Calculated change in volume per atom and distance to the site's neighbours for point defects in crystals that contain sulfur

For 11 point defects in crystals that contain sulfur, change in volume per atom and distance to the site's neighbours were calculated with MACE-MPA-0+D3(BJ) in MACE, and the table gives the results.

| crystal | crystal structure | defect | change in volume (%) | mean distance to neighbours (Å) |
|---|---|---|---|---|
| BiSb3Te3S3 | R3m | Sn-doped, cell of 30 atoms | -0.09 | 2.841 |
| ZrS2 | CdI2 type | Br-doped, cell of 27 atoms | 2.04 | 2.821 |
| W2Te2SeS | P3m1 | 25% Sb | -0.14 | 2.793 |
| ZrHf3S8 | C2/m | 6.25% Br | 2.17 | 2.764 |
| MoS2 | P6_3/mmc | 25% I | 10.03 | 2.749 |
| PtSnSe3S | Pm | 25% Al | -2.74 | 2.545 |
| ZnS | R3m | 6.67% Sb | 2.23 | 2.539 |
| GaInS3 | R32 | Zn-doped, cell of 30 atoms | -0.02 | 2.524 |
| Cd2SeSO8 | Pm | Bi-doped, cell of 24 atoms | 1.72 | 2.369 |
| VAg3Se3S | R3m | P-doped, cell of 32 atoms | 0.20 | 2.348 |
| Cu2ZnSnS4 | I-4 | Pd-doped, cell of 32 atoms | -1.82 | 2.343 |

MoS2 with 25% I has the largest change in volume per atom in the table, 10.03 %. The smallest belongs to PtSnSe3S with 25% Al, with -2.74 %. Across these crystals, change in volume per atom and distance to the site's neighbours appear unrelated.